Table of computed band gaps for crystals that contain nitrogen

We compute the band gaps of 13 crystals that contain nitrogen with r2SCAN0, using VASP, and collect the results in the table below. We relax all crystal structures with r2SCAN before these calculations. We derive the mean atomic mass from each formula, independently of the calculations.

| crystal | structure | mean atomic mass (u) | band gap (eV) |
|---|---|---|---|
| AlIn2N3 | C2/m | 49.77 | 2.850 |
| ScInN2 | P4/mmm | 46.95 | 2.588 |
| Sc2AlN3 | C2/m | 26.49 | 2.540 |
| AlIn2N3 | Imm2 | 49.77 | 2.532 |
| AlBPN | Pmc2_1 | 20.69 | 2.469 |
| Sc4Al3N7 | R-3m | 25.63 | 2.463 |
| Sc2AlN3 | P-3m1 | 26.49 | 2.420 |
| B2PN | R3m | 16.65 | 1.992 |
| AlB2PN2 | P3m1 | 17.93 | 1.743 |
| Al6C3N2 | R-3m | 20.54 | 1.273 |
| Al2PN | R3m | 24.74 | 1.216 |
| Hf2SiN4 | spinel | 63.01 | 1.014 |
| Al3In3PN5 | P3m1 | 43.87 | 0.586 |

The mean atomic mass and the band gap show no clear relation in this table. The 4 crystals that contain scandium have a mean band gap of 2.503 eV, and the remaining ones a mean band gap of 1.742 eV.